**Crystals of the Cu3Au type: volume per atom and density**

Calculations with PBE in the unnamed plane-wave code provided the volume per atom and density of 17 crystals of the Cu3Au type, which are summarized in the table below. Note on the table: the mean atomic mass follows from the formula and is not an output of the calculations. It is common for PBE to overestimate volumes slightly, and the densities are correspondingly slightly too low.

| crystal | volume per atom (Å³) | mean atomic mass (u) | density (g/cm³) |
|---|---|---|---|
| SrOs3 | 17.55 | 164.58 | 15.57 |
| CsTa3 | 21.38 | 168.94 | 13.12 |
| WMo3 | 16.13 | 117.92 | 12.14 |
| Rh3I | 16.28 | 108.91 | 11.11 |
| Ru3P | 13.42 | 83.55 | 10.34 |
| IrSn3 | 22.26 | 137.09 | 10.23 |
| Mo3Te | 17.04 | 103.86 | 10.12 |
| KHf3 | 25.08 | 143.64 | 9.51 |
| ScMo3 | 17.17 | 83.20 | 8.05 |
| PrSn3 | 26.22 | 124.26 | 7.87 |
| PbSe3 | 24.24 | 111.03 | 7.61 |
| Cd3Te | 25.86 | 116.21 | 7.46 |
| Y3Rh | 25.30 | 92.41 | 6.07 |
| LaBr3 | 27.61 | 94.66 | 5.69 |
| Ca3Bi | 33.39 | 82.30 | 4.09 |
| K3Br | 51.91 | 49.30 | 1.58 |
| K3Sc | 53.72 | 40.56 | 1.25 |

At the upper end of the volume per atom column stands K3Sc with 53.72 Å³. At the lower end stands Ru3P with 13.42 Å³. There is a general tendency for the density to be lower in crystals whose volume per atom is larger.

An exception is found in SrOs3 and Ru3P. The volume per atom is 17.55 Å³ for SrOs3 and 13.42 Å³ for Ru3P, so SrOs3 has the larger volume per atom, while its density, 15.57 g/cm³, is higher than that of Ru3P, 10.34 g/cm³. SrOs3 has the larger volume per atom, yet it is denser than Ru3P. The explanation is the mean atomic mass: 164.58 u for SrOs3 and 83.55 u for Ru3P. Dividing mass by volume, the heavier atoms of SrOs3 give it the higher density. The comparison of CsTa3 with Mo3Te also runs against the tendency. Although the volume per atom of CsTa3 is larger (21.38 Å³ against 17.04 Å³), its density of 13.12 g/cm³ is higher than the 10.12 g/cm³ found for Mo3Te. Since density equals mean atomic mass over volume per atom, CsTa3 can be denser than Mo3Te despite having more volume per atom. This is the case here, because its atoms weigh 168.94 u on average against 103.86 u for Mo3Te.